Crystals of space group I4mm: band gaps

VASP 6.6.1 calculations at the HSE06 level provide the band gaps listed here for 10 crystals of space group I4mm. PBE was used beforehand to relax the crystal structures. The mean atomic mass is not a calculated result but follows from the formula. Calculations of this kind do not show whether all of these crystals can be made, and some of them exist only on paper.

| crystal | mean atomic mass (u) | band gap (eV) |
|---|---|---|
| Sn5Te3SeS | 109 | 0.2 |
| Cs2InBiBr5Cl | 102 | 1.4 |
| YScInN3 | 48 | 1.8 |
| Cs2InBiBrCl5 | 85 | 1.9 |
| ScBiSeO2 | 73 | 2.0 |
| PbSbBrO2 | 88 | 2.3 |
| TaNbO5 | 51 | 2.7 |
| BaTi2SnO6 | 45 | 2.7 |
| ZrTiPb2O6 | 65 | 3.6 |
| CaLaAlO4 | 39 | 4.6 |

In most cases, the crystals whose mean atomic mass is higher have a smaller band gap. One exception is PbSbBrO2: its mean atomic mass is higher than that of YScInN3 (88 u against 48 u), yet its band gap is larger (2.3 eV against 1.8 eV).